Table of density, lattice parameter a and elastic constant C11 for crystals with the zinc-blende structure

The table below lists the density, lattice parameter a and elastic constant C11 of 8 crystals with the zinc-blende structure, all calculated with rSCAN in VASP.

```json
[
  {"crystal": "TiC", "density (g/cm³)": 3.8, "a (Å)": 4.7145, "C11 (GPa)": 207},
  {"crystal": "SnC", "density (g/cm³)": 6.8, "a (Å)": 5.0459, "C11 (GPa)": 215},
  {"crystal": "ZrC", "density (g/cm³)": 5.2, "a (Å)": 5.0836, "C11 (GPa)": 184},
  {"crystal": "SiGe", "density (g/cm³)": 3.9, "a (Å)": 5.5545, "C11 (GPa)": 149},
  {"crystal": "GaAs", "density (g/cm³)": 5.3, "a (Å)": 5.6637, "C11 (GPa)": 124},
  {"crystal": "TaGe", "density (g/cm³)": 8.5, "a (Å)": 5.8242, "C11 (GPa)": 110},
  {"crystal": "InAs", "density (g/cm³)": 5.5, "a (Å)": 6.1103, "C11 (GPa)": 78},
  {"crystal": "GaSb", "density (g/cm³)": 5.5, "a (Å)": 6.1350, "C11 (GPa)": 79}
]
```

Sorted from the highest elastic constant C11 to the lowest elastic constant C11, the list starts with SnC at 215 GPa and ends with InAs at 78 GPa. If you compare two crystals from the table, the one with the larger lattice parameter a usually has the lower elastic constant C11. The tendency does not hold for SnC and TiC. The lattice parameter a of SnC is larger, 5.0459 Å compared with 4.7145 Å, but its elastic constant C11, 215 GPa, is higher than that of TiC, 207 GPa. If we split the table into the 3 crystals that contain carbon and the rest, the mean elastic constant C11 comes out at 202 GPa and 108 GPa respectively.